### Table of density of states near the Fermi level and change in volume per atom for point defects in crystals that contain silicon

Below are the density of states near the Fermi level and change in volume per atom for 14 point defects in crystals that contain silicon. I obtained every value from PBEsol calculations run in Quantum ESPRESSO 7.5.

```
crystal	crystal structure	defect	DOS within 0.4 eV of the Fermi level (states/eV per atom)	change in volume (%)
WSi2	I4/mmm	25% Bi	0.313	18.5
V5SiB2	I4/mcm	25% C	0.390	-1.5
MoSiC2	P3m1	Sb-doped, cell of 32 atoms	0.371	2.7
ZnRu2Si	P4/mmm	6.25% Fe	0.717	-0.3
V2Co3Si4	P-3m1	16.7% Pd	0.594	3.4
W3Mo2Si10	C2/m	10% Al	0.208	1.1
HfTi3Si4	Pm	16.7% Nb	0.394	0.4
Al2CoNi4Si3	Amm2	25% Ag	0.461	13.3
CaSi2	R-3m	25% Sc	0.275	-4.9
Pt2SiGe	Pm	25% Al	0.245	0.1
WSiGe	I4mm	Hf-doped, cell of 27 atoms	0.245	1.7
NiSi2	fluorite	12.5% Cu	0.305	1.7
HfSi2	Cmcm	25% Ge	0.259	2.3
HfPtSi2	Pmn2_1	As-doped, cell of 32 atoms	0.355	1.4
```

As far as these results go, there is no clear link between density of states near the Fermi level and change in volume per atom.